# Density of states near the Fermi level and maximum atomic spin moment of point defects in crystals that contain iron

The table lists density of states near the Fermi level and maximum atomic spin moment for 12 point defects in crystals that contain iron. All values were calculated at the PBEsol level with VASP.

```json
[
  {"crystal": "LiFeAs", "crystal structure": "P4/nmm", "defect": "In-doped, cell of 24 atoms", "DOS within 0.4 eV of the Fermi level (states/eV per atom)": 0.6, "max. spin moment of an atom (μB)": 0.00},
  {"crystal": "Fe2B", "crystal structure": "I4/mcm", "defect": "25% Ga", "DOS within 0.4 eV of the Fermi level (states/eV per atom)": 0.8, "max. spin moment of an atom (μB)": 1.94},
  {"crystal": "Fe3Ge", "crystal structure": "P6_3/mmc", "defect": "Ni-doped, cell of 24 atoms", "DOS within 0.4 eV of the Fermi level (states/eV per atom)": 0.9, "max. spin moment of an atom (μB)": 2.12},
  {"crystal": "FeCoNi", "crystal structure": "I4mm", "defect": "Mn-doped, cell of 27 atoms", "DOS within 0.4 eV of the Fermi level (states/eV per atom)": 1.1, "max. spin moment of an atom (μB)": 2.91},
  {"crystal": "MnFe2Co4Ni5", "crystal structure": "Pmmm", "defect": "12.5% Cu", "DOS within 0.4 eV of the Fermi level (states/eV per atom)": 1.0, "max. spin moment of an atom (μB)": 2.71},
  {"crystal": "GdScFe4", "crystal structure": "F-43m", "defect": "Zr-doped, cell of 24 atoms", "DOS within 0.4 eV of the Fermi level (states/eV per atom)": 1.0, "max. spin moment of an atom (μB)": 6.65},
  {"crystal": "Fe3N", "crystal structure": "P6_322", "defect": "N vacancy, cell of 23 atoms", "DOS within 0.4 eV of the Fermi level (states/eV per atom)": 1.0, "max. spin moment of an atom (μB)": 2.35},
  {"crystal": "FeNi2Pt", "crystal structure": "Cmmm", "defect": "12.5% Pd", "DOS within 0.4 eV of the Fermi level (states/eV per atom)": 1.0, "max. spin moment of an atom (μB)": 2.93},
  {"crystal": "NaFe4Sb12", "crystal structure": "Im-3", "defect": "25% Ni", "DOS within 0.4 eV of the Fermi level (states/eV per atom)": 0.6, "max. spin moment of an atom (μB)": 0.33},
  {"crystal": "Fe3Sn", "crystal structure": "Fm-3m", "defect": "Fe vacancy (next to 4 Fe and 4 Sn), cell of 31 atoms", "DOS within 0.4 eV of the Fermi level (states/eV per atom)": 0.9, "max. spin moment of an atom (μB)": 2.56},
  {"crystal": "Fe6PdPt", "crystal structure": "P4/mmm", "defect": "Pd vacancy, cell of 31 atoms", "DOS within 0.4 eV of the Fermi level (states/eV per atom)": 1.2, "max. spin moment of an atom (μB)": 2.66},
  {"crystal": "Fe2PtRu", "crystal structure": "P4/mmm", "defect": "Ag-doped, cell of 32 atoms", "DOS within 0.4 eV of the Fermi level (states/eV per atom)": 1.0, "max. spin moment of an atom (μB)": 2.58}
]
```

Of all entries, Zr-doped GdScFe4 has the largest maximum atomic spin moment, at 6.65 μB, and In-doped LiFeAs the smallest, at 0.00 μB. In most cases, the larger the maximum atomic spin moment, the higher the density of states near the Fermi level. Zr-doped GdScFe4 departs from the tendency relative to the Pd vacancy in Fe6PdPt: maximum atomic spin moment 6.65 μB against 2.66 μB, density of states near the Fermi level 1.0 states/eV per atom against 1.2 states/eV per atom. Its density of states near the Fermi level is thus lower although its maximum atomic spin moment is larger.